Computed volume per atom, net spin moment per atom outside the frozen 4f shells and formation energy of crystals that contain manganese

The following table covers 8 crystals that contain manganese. It shows their calculated volume per atom, net spin moment per atom outside the frozen 4f shells and formation energy, obtained with PBE in VASP. Unlike the other columns, the mean atomic mass was not computed. It is simply read off from the formula.

```json
[
  {"crystal": "Ho14Mn3As12 (R3)", "volume per atom (Å³)": 22.2, "net moment per atom, without frozen 4f (μB)": 0.121, "mean atomic mass (u)": 116, "formation energy (eV/atom)": -1.048},
  {"crystal": "Nd2Mn6Rh6P7 (P-1)", "volume per atom (Å³)": 14.1, "net moment per atom, without frozen 4f (μB)": 0.191, "mean atomic mass (u)": 69, "formation energy (eV/atom)": -0.760},
  {"crystal": "Sm2TbMn2Ge3 (Cmcm)", "volume per atom (Å³)": 21.2, "net moment per atom, without frozen 4f (μB)": 0.000, "mean atomic mass (u)": 98, "formation energy (eV/atom)": -0.603},
  {"crystal": "Sm3Mn4Sn4 (Immm)", "volume per atom (Å³)": 22.7, "net moment per atom, without frozen 4f (μB)": 0.000, "mean atomic mass (u)": 104, "formation energy (eV/atom)": -0.289},
  {"crystal": "TbMn4Co5Ge4 (I4/mcm)", "volume per atom (Å³)": 13.5, "net moment per atom, without frozen 4f (μB)": 0.871, "mean atomic mass (u)": 69, "formation energy (eV/atom)": -0.188},
  {"crystal": "TbMn6Sn6 (P6/mmm)", "volume per atom (Å³)": 17.8, "net moment per atom, without frozen 4f (μB)": 0.990, "mean atomic mass (u)": 92, "formation energy (eV/atom)": -0.122},
  {"crystal": "Tb4Mn7Bi6 (Im-3m)", "volume per atom (Å³)": 22.6, "net moment per atom, without frozen 4f (μB)": 1.377, "mean atomic mass (u)": 134, "formation energy (eV/atom)": -0.080},
  {"crystal": "HoMn9In2 (P6_3/mmc)", "volume per atom (Å³)": 14.8, "net moment per atom, without frozen 4f (μB)": 0.442, "mean atomic mass (u)": 74, "formation energy (eV/atom)": 0.142}
]
```

- Sorting the rows by net spin moment per atom outside the frozen 4f shells reveals a pattern. Crystals whose net spin moment per atom outside the frozen 4f shells is larger tend to have a formation energy that is higher, though not in every case.
- Nd2Mn6Rh6P7 and Sm3Mn4Sn4 go against this tendency. Nd2Mn6Rh6P7 has the larger net spin moment per atom outside the frozen 4f shells of the two (0.191 μB and 0.000 μB), but its formation energy of -0.760 eV/atom is lower than that of Sm3Mn4Sn4, which is -0.289 eV/atom.
- The formation energy is highest for HoMn9In2 (0.142 eV/atom) and lowest for Ho14Mn3As12 (-1.048 eV/atom).

We should expect the volumes from PBE to be slightly larger than measured. As a result, the densities are slightly too low.